# Films that contain sulfur: ionisation energy, minimum direct gap and electron affinity

The table collects LDA results from GPAW 26.7.0 for the ionisation energy, minimum direct gap and electron affinity of 11 films that contain sulfur. The calculations start from structures relaxed with PBE.

```
crystal	crystal structure	film	ionisation energy (eV)	minimum direct gap (eV)	electron affinity (eV)
Ca2Zn2SeS3(11-20)	P3m1	6.3 Å	5.39	2.22	3.2
KSbS2(001)	C2/c	14.8 Å	5.01	1.31	3.7
CuAgAs2S2(100)	Pmn2_1	5.8 Å	5.18	1.00	4.2
SnPb2SeS2(11-20)	P3m1	6.4 Å	4.71	0.74	4.2
Al2SeS(100)	Pmn2_1	7.5 Å	5.44	1.29	4.2
CdS(110)	zinc blende	4.2 Å	6.24	1.93	4.3
Cd3Te2S(100)	I-4m2	6.8 Å	5.52	1.10	4.4
Cd2SeS(11-20)	–	8 Å, Se at the surface	6.21	1.65	4.6
ZnS(10-10)	P6_3mc	7.8 Å	5.26	0.68	4.6
CdHg2S3(11-20)	P3m1	8.5 Å	5.99	0.90	5.1
ScInS3(010)	Cm	7.6 Å	6.51	1.30	5.2
```

The ionisation energy ranges from 4.71 eV for SnPb2SeS2(11-20) to 6.51 eV for ScInS3(010). The electron affinity and the ionisation energy follow a common tendency, with a larger electron affinity generally going with a higher ionisation energy. SnPb2SeS2(11-20) departs from this trend: its electron affinity is larger than that of Ca2Zn2SeS3(11-20) (4.2 eV against 3.2 eV), yet its ionisation energy is lower (4.71 eV against 5.39 eV). Another exception involves ZnS(10-10) and CdS(110). The electron affinity of ZnS(10-10) is larger, at 4.6 eV compared with 4.3 eV, but its ionisation energy of 5.26 eV is lower than the 6.24 eV of CdS(110). The mean ionisation energy is 5.99 eV among the 4 crystals that contain cadmium and 5.36 eV among the others.